**Results for nitrogen-doped crystals: distance to the site's neighbours, substitution energy and change in volume per atom**

The table lists the distance to the site's neighbours, substitution energy and change in volume per atom of 11 nitrogen-doped crystals, which I calculated with MACE-MPA-0+D3(BJ) in MACE.

| crystal | crystal structure | defect | mean distance to neighbours (Å) | substitution energy (eV) | change in volume (%) |
|---|---|---|---|---|---|
| HfSnO4 | P-3m1 | N-doped, cell of 24 atoms | 2.162 | 4.742 | 0.0 |
| LiC | Immm | N-doped, cell of 32 atoms | 1.197 | −1.995 | −0.1 |
| TaNbO5 | Pmn2_1 | N-doped, cell of 28 atoms | 2.031 | 4.132 | 0.3 |
| Si5SnC6 | P3m1 | N-doped, cell of 48 atoms | 1.965 | −1.200 | −0.4 |
| ZnIn4CdO8 | F-43m | N-doped, cell of 28 atoms | 2.134 | 4.033 | 0.6 |
| MgTiO3 | C2/m | N-doped, cell of 30 atoms | 1.945 | 5.102 | 0.8 |
| GeSnO4 | P2/c | N-doped, cell of 24 atoms | 2.002 | 4.392 | 0.5 |
| HfTiO4 | P2_1/m | N-doped, cell of 48 atoms | 1.913 | 4.091 | 0.4 |
| La2O3 | P-3m1 | N-doped, cell of 30 atoms | 2.351 | 4.672 | 0.5 |
| Mo4Se5S3 | P3m1 | N-doped, cell of 36 atoms | 2.036 | 2.204 | −1.0 |
| MoTeS | P6_3mc | N-doped, cell of 24 atoms | 2.014 | 2.101 | −1.9 |

In general, where the substitution energy is higher, the change in volume per atom tends to be larger too. One exception is N-doped HfSnO4: its substitution energy is higher than that of N-doped ZnIn4CdO8 (4.742 eV against 4.033 eV), yet its change in volume per atom is smaller (0.0 % against 0.6 %).

Taking the 7 crystals that contain oxygen separately, I get a mean substitution energy of 4.452 eV. The other crystals average 0.278 eV. Of all entries, N-doped MgTiO3 shows the highest substitution energy, at 5.102 eV, while the lowest substitution energy belongs to N-doped LiC, at −1.995 eV.

I treat the defects as neutral and give their energies for exchange of atoms with the pure elements.